Here you will find 13 crystals that contain strontium with their effective electron mass and band gap, each value calculated using LDA as implemented in SIESTA 5.4.2. Structures were relaxed with PBE first, and the properties were then calculated on those fixed structures with a different method.

```
crystal             electron mass (mₑ)  band gap (eV)
Sr2ZrHfO6 (P4/mmm)                0.48          3.239
SrCaHf2O6 (P4/mmm)                0.47          3.500
SrGeO3 (R32)                      0.33          1.148
Ba2SrTi3O9 (Pm)                   0.78          2.152
BaSrTi2O6 (Amm2)                  0.60          1.725
Sr2ZrGeO6 (Fm-3m)                 0.43          3.821
Sr2ZrHfO6 (I4/m)                  0.64          3.651
BaSrMg4Bi4 (P-3m1)                0.03          0.356
SrHfAl2O6 (Imm2)                  1.16          3.879
Sr2ZrPbO6 (P4/mmm)                0.19          0.373
SrHfO3 (P4/mbm)                   0.49          3.464
SrCaSn2O6 (P4/mmm)                0.16          0.728
Sr2ZrHfO6 (P4/mbm)                0.65          3.644
```

The largest band gap in the table belongs to SrHfAl2O6, at 3.879 eV. At the other end, BaSrMg4Bi4 has the smallest band gap, at 0.356 eV. Crystals with a larger band gap tend to have a larger effective electron mass as well, though the trend has exceptions. A case that breaks the pattern is Sr2ZrGeO6. Its band gap of 3.821 eV is larger than the 2.152 eV of Ba2SrTi3O9, and yet its effective electron mass, at 0.43 mₑ, is smaller than the 0.78 mₑ of Ba2SrTi3O9. Sr2ZrGeO6 and SrHfAl2O6 have nearly the same band gap (3.821 eV and 3.879 eV), but their effective electron masses differ clearly: 0.43 mₑ against 1.16 mₑ. The 6 crystals that contain hafnium have a mean band gap of 3.563 eV. The others average 1.472 eV.